**On the density of states near the Fermi level and work function of films with (101) faces**

Calculations with PBEsol in VASP were made for 17 films with (101) faces, and the density of states near the Fermi level and work function obtained from them are listed below. All structures used here had first been relaxed with PBE.

```json
[
  {"crystal": "CuO(101)", "crystal structure": "P4_2/mmc", "film": "5.1 Å", "DOS within 0.2 eV of the Fermi level (states/eV per atom)": 0.722, "work function (eV)": 5.71},
  {"crystal": "NiRu(101)", "crystal structure": "P4/mmm", "film": "10.6 Å", "DOS within 0.2 eV of the Fermi level (states/eV per atom)": 1.540, "work function (eV)": 5.22},
  {"crystal": "WSi2(101)", "crystal structure": "I4/mmm", "film": "12.0 Å", "DOS within 0.2 eV of the Fermi level (states/eV per atom)": 0.438, "work function (eV)": 5.09},
  {"crystal": "CoIrSi4(101)", "crystal structure": "P4/mmm", "film": "12.8 Å", "DOS within 0.2 eV of the Fermi level (states/eV per atom)": 0.346, "work function (eV)": 5.06},
  {"crystal": "CoNiSi4(101)", "crystal structure": "P4/mmm", "film": "12.4 Å", "DOS within 0.2 eV of the Fermi level (states/eV per atom)": 0.274, "work function (eV)": 4.96},
  {"crystal": "AlPt(101)", "crystal structure": "P4/mmm", "film": "12.8 Å", "DOS within 0.2 eV of the Fermi level (states/eV per atom)": 0.279, "work function (eV)": 4.95},
  {"crystal": "NiMo(101)", "crystal structure": "P4/nmm", "film": "10.9 Å", "DOS within 0.2 eV of the Fermi level (states/eV per atom)": 1.251, "work function (eV)": 4.93},
  {"crystal": "YCo2B2(101)", "crystal structure": "I4/mmm", "film": "13.3 Å", "DOS within 0.2 eV of the Fermi level (states/eV per atom)": 0.469, "work function (eV)": 4.88},
  {"crystal": "MoGe2(101)", "crystal structure": "I4/mmm", "film": "15.5 Å", "DOS within 0.2 eV of the Fermi level (states/eV per atom)": 0.481, "work function (eV)": 4.86},
  {"crystal": "PtSi4(101)", "crystal structure": "P4/nbm", "film": "7.3 Å", "DOS within 0.2 eV of the Fermi level (states/eV per atom)": 0.315, "work function (eV)": 4.65},
  {"crystal": "MnGa(101)", "crystal structure": "–", "film": "9 Å, Ga at the surface", "DOS within 0.2 eV of the Fermi level (states/eV per atom)": 0.693, "work function (eV)": 4.62},
  {"crystal": "Al2Cu(101)", "crystal structure": "I4/mcm", "film": "9.5 Å", "DOS within 0.2 eV of the Fermi level (states/eV per atom)": 0.403, "work function (eV)": 4.58},
  {"crystal": "TiCu(101)", "crystal structure": "P4/nmm", "film": "13.8 Å", "DOS within 0.2 eV of the Fermi level (states/eV per atom)": 0.834, "work function (eV)": 4.37},
  {"crystal": "RhPb2(101)", "crystal structure": "I4/mcm", "film": "11.2 Å", "DOS within 0.2 eV of the Fermi level (states/eV per atom)": 0.671, "work function (eV)": 4.07},
  {"crystal": "CsMn2P2(101)", "crystal structure": "I4/mmm", "film": "11.1 Å", "DOS within 0.2 eV of the Fermi level (states/eV per atom)": 0.587, "work function (eV)": 3.76},
  {"crystal": "Zr2Ni(101)", "crystal structure": "I4/mcm", "film": "10.2 Å", "DOS within 0.2 eV of the Fermi level (states/eV per atom)": 1.207, "work function (eV)": 3.61},
  {"crystal": "Ti2Ag(101)", "crystal structure": "I4/mmm", "film": "11.4 Å", "DOS within 0.2 eV of the Fermi level (states/eV per atom)": 1.116, "work function (eV)": 3.50}
]
```

Among the crystals of the table, NiRu(101) had the highest density of states near the Fermi level, at 1.540 states/eV per atom, and CoNiSi4(101) the lowest, at 0.274 states/eV per atom. No clear relation between the density of states near the Fermi level and the work function appeared in this table. Splitting the table into the 4 crystals that contain nickel and the rest gave mean values of the density of states near the Fermi level of 1.068 states/eV per atom and 0.566 states/eV per atom, respectively.